The density and mean nearest-neighbour distance given here for 13 crystals that contain selenium were obtained by calculation, using LDA as implemented in CP2K. Unlike the other columns, the mean atomic mass was not calculated but taken from the formula of each crystal.

| crystal | structure | density (g/cm³) | mean atomic mass (u) | mean nearest-neighbour distance (Å) |
|---|---|---|---|---|
| Hg3Te2Se | I-4m2 | 8.11 | 156 | 2.729 |
| ZnHg3Te2SeS | Cm | 7.60 | 129 | 2.544 |
| MoTeSe | Pm | 7.40 | 101 | 2.603 |
| GaBiTeSe2 | R3m | 7.23 | 113 | 2.773 |
| Bi2Sb2Se3S3 | Cm | 6.67 | 99 | 2.628 |
| GeSnSb2Te3Se2 | Cm | 6.21 | 108 | 2.798 |
| MoSnSe2S2 | P3m1 | 5.98 | 73 | 2.533 |
| Mg2Hg2Te3Se | Pm | 5.94 | 114 | 2.688 |
| Cd2TeSe | R3m | 5.88 | 108 | 2.660 |
| Ge3SnSe3S | Pmm2 | 5.72 | 76 | 2.632 |
| Zn2TeSe | Pmn2_1 | 5.72 | 84 | 2.467 |
| Ga3InSe3S | P3m1 | 5.14 | 74 | 2.454 |
| Al4Te2SeS | P31m | 3.78 | 59 | 2.485 |

In most cases, a crystal whose density is higher also has a mean atomic mass that is higher, although there are exceptions. Compare MoTeSe with Mg2Hg2Te3Se. Although MoTeSe has the higher density (7.40 g/cm³, against 5.94 g/cm³ for Mg2Hg2Te3Se), its mean atomic mass of 101 u is lower than the 114 u of Mg2Hg2Te3Se. Compared with MoTeSe, the crystal Mg2Hg2Te3Se has heavier atoms but still a lower density. The larger volume per atom explains this: 31.84 Å³ for Mg2Hg2Te3Se and 22.63 Å³ for MoTeSe. Among the crystals, 3 contain mercury. Their mean density is 7.22 g/cm³, compared with 5.97 g/cm³ for the others.